Crystals of space group P4/mmm that contain platinum: volume per atom, density and net spin moment per atom

I calculated the volume per atom, density and net spin moment per atom for 20 crystals of space group P4/mmm that contain platinum with PBEsol, using VASP 6.6.1, and list the results below.

```
crystal,volume per atom (Å³),density (g/cm³),net moment per atom (μB)
Al6CoPtIr4,13.226,12.396,0.023
Fe3Co4Pt,11.452,10.845,1.901
Ni5Pd2Pt,12.144,11.988,0.539
MnFeNi5Pt,11.421,10.892,1.210
Fe2PtIr,13.034,15.893,0.000
Fe2NiPt,12.132,12.506,1.598
Mn5Ni2Pt3,13.369,12.139,2.137
CoNi2PtRu4,12.498,12.883,0.313
Fe2Ni5Pt,11.284,11.042,1.171
MnFeNiPt,12.489,12.118,1.752
NiPt6Ge,14.469,18.675,0.000
Mn6NiPt,10.971,11.038,0.297
Fe5Co3Pt2,11.954,11.754,1.980
FeCoPtMo,12.944,13.015,0.864
Fe5CoCuPt,11.736,10.555,1.857
Co7Pd6Pt,12.716,11.623,1.109
GaNiPt6,14.345,18.795,0.000
MnNi9Pt2,11.394,11.821,0.784
MnNi6Pt,11.238,11.123,0.822
Fe5Ni2Pt3,12.428,13.119,1.600
```

The volume per atom is largest for NiPt6Ge and smallest for Mn6NiPt. On the whole, the volume per atom rises with the density, though not for every pair. Fe2NiPt and Co7Pd6Pt go against this: Fe2NiPt has the higher density of the two (12.506 g/cm³ against 11.623 g/cm³), yet its volume per atom is smaller (12.132 Å³ against 12.716 Å³). Another case I noted: the density of MnNi6Pt is higher than that of Fe5CoCuPt (11.123 g/cm³ and 10.555 g/cm³), while its volume per atom, at 11.238 Å³, is smaller than the 11.736 Å³ I obtained for Fe5CoCuPt. All densities here are the mean atomic mass in u divided by the volume per atom in Å³, multiplied by 1.6605 to obtain g/cm³.